## Results for crystals of space group I-4m2: net spin moment per atom and density of states near the Fermi level

The following table holds 12 crystals of space group I-4m2 together with their net spin moment per atom and density of states near the Fermi level, all calculated by me with LDA in Quantum ESPRESSO 7.5. I took the crystal structures from earlier relaxations with PBEsol.

| crystal | net moment per atom (μB) | DOS within 0.2 eV of the Fermi level (states/eV per atom) |
|---|---|---|
| CoNi2Cu | 0.69 | 1.1 |
| CoNi2Ir3Si3 | 0.15 | 1.1 |
| FeCoNi2 | 1.35 | 1.0 |
| LaCoCuGe2 | 0.16 | 0.8 |
| BaCoPtAs2 | 0.23 | 0.8 |
| HfCoNiSi2 | 0.00 | 0.8 |
| LaCoAuGe2 | 0.25 | 0.7 |
| TiNbO4 | 0.00 | 0.7 |
| FePtB2 | 0.17 | 0.6 |
| NbVO4 | 0.30 | 0.6 |
| FeCoB2 | 0.37 | 0.6 |
| MnMoB2 | 0.41 | 0.4 |

No clear tendency links the density of states near the Fermi level to the net spin moment per atom among these crystals. Averaged over the 3 crystals that contain iron, the net spin moment per atom is 0.63 μB. The remaining crystals average 0.24 μB.